The following table gives calculated density of states near the Fermi level, density and volume per atom for 8 crystals of space group P-4m2. The calculations used HSE06 and were carried out in the unnamed plane-wave code.

```
crystal     DOS within 0.2 eV of the Fermi level (states/eV per atom)  density (g/cm³)  volume per atom (Å³)
TaAl2W5                                                           0.2           15.408                 15.55
Al2W5Mo                                                           0.3           14.597                 15.20
NbAl2W5                                                           0.2           14.262                 15.52
TiAl2W5                                                           0.3           13.832                 15.32
In2Au2SnSb                                                        0.4            9.633                 24.82
In2Ni2SnSb                                                        0.3            8.197                 19.84
In2Ag2SnSb                                                        0.4            7.514                 25.26
In2Cu2SnSb                                                        0.3            7.470                 22.12
```

In most rows, a higher density is paired with a smaller volume per atom. Treat this as a tendency, not a rule. TaAl2W5 and TiAl2W5 go against this tendency. The density of TaAl2W5 (15.408 g/cm³) is higher than that of TiAl2W5 (13.832 g/cm³), yet its volume per atom (15.55 Å³) is larger than the volume per atom of TiAl2W5 (15.32 Å³). The larger volume per atom of TaAl2W5 would by itself lower its density relative to TiAl2W5. It is outweighed by the mass of the atoms: 144.26 u on average for TaAl2W5, 127.63 u for TiAl2W5. That is why TaAl2W5 ends up denser. Group the rows into the 4 crystals that contain indium and the rest. The first group has a mean density of 8.204 g/cm³, the second a mean of 14.525 g/cm³.